For 12 crystals of three elements, the table gives the minimum optical phonon frequency and formation energy. These are calculated values, obtained with LDA in CP2K 2026.2.

| crystal | min. optical phonon at Γ (cm⁻¹) | formation energy (eV/atom) |
|---|---|---|
| GaInSe2 (P-6m2) | 12.8 | -0.5129 |
| Hg4TeSe3 (P3m1) | 16.9 | -0.1673 |
| ZnPbSe2 (P3m1) | 20.9 | -0.4152 |
| Pb2TeSe (R-3m) | 30.0 | -0.4363 |
| Al4Sb3As (P3m1) | 42.7 | -0.2377 |
| SiGeS4 (P-4m2) | 48.9 | -0.5644 |
| CaSiAs2 (I-42d) | 60.8 | -0.5858 |
| SnSeS (C2/m) | 64.6 | -0.4009 |
| CuSnS2 (P4mm) | 65.2 | -0.2517 |
| Al3SbP2 (I-4m2) | 83.3 | -0.4325 |
| TiSeS (P3m1) | 143.0 | -1.3702 |
| FeNiSb (half-Heusler) | 174.1 | 0.1168 |

The formation energy is highest for FeNiSb, at 0.1168 eV/atom, and lowest for TiSeS, at -1.3702 eV/atom. Knowing the minimum optical phonon frequency of a crystal in this table tells us little about its formation energy. Averaged over the 3 crystals that contain antimony, the formation energy is -0.1845 eV/atom, compared with -0.5227 eV/atom for the remaining crystals.